# Volumes per atom computed for crystals that contain aluminium

We calculate the volumes per atom of 9 crystals that contain aluminium with SevenNet-0 in SevenNet, and the following table reports the results. Unlike the other columns, the mean atomic mass requires no calculation, since the formula determines it.

<table>
<tr><th>crystal</th><th>mean atomic mass (u)</th><th>volume per atom (Å³)</th></tr>
<tr><td>Al9Ru2 (P2_1/c)</td><td>40</td><td>16.39</td></tr>
<tr><td>Ti2Al3Cu (Cm)</td><td>40</td><td>15.29</td></tr>
<tr><td>Al3Ni2 (P-3m1)</td><td>40</td><td>13.78</td></tr>
<tr><td>TiAl (Pmma)</td><td>37</td><td>16.29</td></tr>
<tr><td>Cs2Al2SO3 (R-3m)</td><td>50</td><td>20.99</td></tr>
<tr><td>Y2AlNiO6 (R-3)</td><td>36</td><td>10.83</td></tr>
<tr><td>AlGaInSb3 (Pm)</td><td>96</td><td>27.80</td></tr>
<tr><td>Sr4TaNbAl2O12 (I4/mmm)</td><td>44</td><td>12.44</td></tr>
<tr><td>Ti3Al (P6_3/mmc)</td><td>43</td><td>16.61</td></tr>
</table>

On the whole, the mean atomic mass grows with the volume per atom, although the trend admits exceptions. Al9Ru2 and Sr4TaNbAl2O12 depart from the trend. With a volume per atom of 16.39 Å³, Al9Ru2 exceeds Sr4TaNbAl2O12 (12.44 Å³), yet the mean atomic mass of Al9Ru2, 40 u, is lower than that of Sr4TaNbAl2O12, 44 u. Among these crystals, AlGaInSb3 has the largest volume per atom, 27.80 Å³, and Y2AlNiO6 the smallest, 10.83 Å³.